Using PBEsol within Quantum ESPRESSO 7.5, we calculated the Debye temperature, lattice parameter a and elastic constant C12 of 15 crystals with the spinel structure. The results are collected in the table.

| crystal | elastic Debye temperature (K) | a (Å) | C12 (GPa) |
|---|---|---|---|
| Rb2MoO4 | 266.24 | 10.24 | 20.29 |
| Mg2SiSe4 | 312.97 | 10.71 | 49.26 |
| Li2MoO4 | 471.51 | 8.39 | 54.02 |
| Y2MgS4 | 310.04 | 11.05 | 55.61 |
| Y2ZnS4 | 326.61 | 10.86 | 56.51 |
| MgAl2Se4 | 301.56 | 10.73 | 59.75 |
| Ga2CdS4 | 301.32 | 10.36 | 75.50 |
| Sc2ZnO4 | 608.16 | 8.69 | 123.78 |
| Sc2CdO4 | 484.25 | 8.96 | 129.60 |
| MgGa2O4 | 589.36 | 8.36 | 146.04 |
| Hf2SiN4 | 586.22 | 8.63 | 151.38 |
| MgAl2O4 | 823.50 | 8.11 | 152.71 |
| ZnAl2O4 | 743.27 | 8.10 | 159.25 |
| CdAl2O4 | 554.60 | 8.39 | 160.42 |
| Ge2SiN4 | 907.78 | 8.07 | 171.39 |

- Of all entries, Ge2SiN4 shows the highest elastic constant C12, 171.39 GPa, whereas the elastic constant C12 of Rb2MoO4, 20.29 GPa, is the lowest.
- In general, the Debye temperature is higher where the elastic constant C12 is higher, although the relation is not strict.
- This tendency is not without exceptions. Although Ga2CdS4 has the higher elastic constant C12 (75.50 GPa against 54.02 GPa for Li2MoO4), its Debye temperature of 301.32 K is lower than that of Li2MoO4, 471.51 K.
- Averaged over the 3 crystals that contain sulfur, the elastic constant C12 is 62.54 GPa. The other crystals average 114.82 GPa.